## Films with (11-20) faces: density of states near the Fermi level and maximum atomic spin moment

Listed below are 8 films with (11-20) faces together with their density of states near the Fermi level and maximum atomic spin moment, as obtained from calculations with PW91 in SIESTA. All calculations used structures that had previously been relaxed with PBEsol.

| crystal | crystal structure | film | DOS within 0.2 eV of the Fermi level (states/eV per atom) | max. spin moment of an atom (μB) |
|---|---|---|---|---|
| MnPdTe2(11-20) | P-3m1 | 6.2 Å | 0.519 | 3.85 |
| Fe2Ni2AsP(11-20) | R-3m | 7.4 Å | 0.572 | 2.50 |
| FeMo2(11-20) | CdI2 type | 6.5 Å | 0.968 | 2.65 |
| FeCo3Ni3Pd2(11-20) | – | 8 Å, Fe at the surface | 1.141 | 3.31 |
| CoNiPd(11-20) | – | 8 Å, Pd at the surface | 1.157 | 2.04 |
| Co3Ni3Pd2Pt(11-20) | – | 8 Å, Pt at the surface | 1.218 | 2.05 |
| InCo3Ni3Pd2(11-20) | – | 8 Å, In at the surface | 1.218 | 1.90 |
| Fe2TeSe(11-20) | P-6m2 | 7.8 Å | 1.326 | 2.09 |

The density of states near the Fermi level and the maximum atomic spin moment show a broad tendency to run in opposite directions. Crystals with a higher density of states near the Fermi level mostly have a smaller maximum atomic spin moment. A counterexample is provided by FeCo3Ni3Pd2(11-20) and Fe2Ni2AsP(11-20). The former has the higher density of states near the Fermi level, 1.141 states/eV per atom as opposed to 0.572 states/eV per atom, but the larger maximum atomic spin moment, 3.31 μB as opposed to 2.50 μB. The highest density of states near the Fermi level in the table belongs to Fe2TeSe(11-20) (1.326 states/eV per atom), whereas the lowest density of states near the Fermi level is found for MnPdTe2(11-20) (0.519 states/eV per atom).